# A table of films that contain barium with mean nearest-neighbour distance and surface energy

We ran SevenNet-l3i5 in SevenNet on 11 films that contain barium. What came out is the mean nearest-neighbour distance and surface energy you see in the table.

```
crystal         crystal structure    film  mean nearest-neighbour distance (Å)  surface energy (J/m²)
BaFe2AsP(100)                I4mm   5.8 Å                                 2.42                  0.974
BaSrTiO4(100)                I4mm   9.8 Å                                 2.15                  0.915
BaTa2O6(100)                 Pbam   6.1 Å                                 2.00                  0.776
BaGaCu2(11-20)               R-3m   4.3 Å                                 2.71                  0.655
BaNi2As2(001)                C2/m  11.8 Å                                 2.49                  0.622
BaAu5(10-10)               P6/mmm  12.0 Å                                 2.87                  0.596
BaAgP(11-20)             P6_3/mmc   4.4 Å                                 2.71                  0.590
BaZnSO(100)                  Cmcm   9.8 Å                                 2.25                  0.548
BaSe(110)               rock salt   9.4 Å                                 3.15                  0.517
BaClF(100)                 P4/nmm   6.5 Å                                 2.77                  0.394
BaSn(001)                    Cmcm  14.2 Å                                 3.31                  0.310
```

For the surface energy, the two ends are BaFe2AsP(100) at 0.974 J/m² and BaSn(001) at 0.310 J/m². Put the mean nearest-neighbour distance next to the surface energy. Mostly, when one goes up, the other goes down. The trend isn't perfect. Compare BaGaCu2(11-20) with BaZnSO(100). Mean nearest-neighbour distance: 2.71 Å and 2.25 Å. Surface energy: 0.655 J/m² and 0.548 J/m². So BaGaCu2(11-20) has the larger mean nearest-neighbour distance, but its surface energy is higher. Put BaFe2AsP(100) and BaTa2O6(100) side by side as well. Mean nearest-neighbour distance: 2.42 Å for BaFe2AsP(100), 2.00 Å for BaTa2O6(100). So BaFe2AsP(100) is the one with the larger mean nearest-neighbour distance. Surface energy: 0.974 J/m² for BaFe2AsP(100), 0.776 J/m² for BaTa2O6(100). Here the surface energy of BaFe2AsP(100) is the higher one.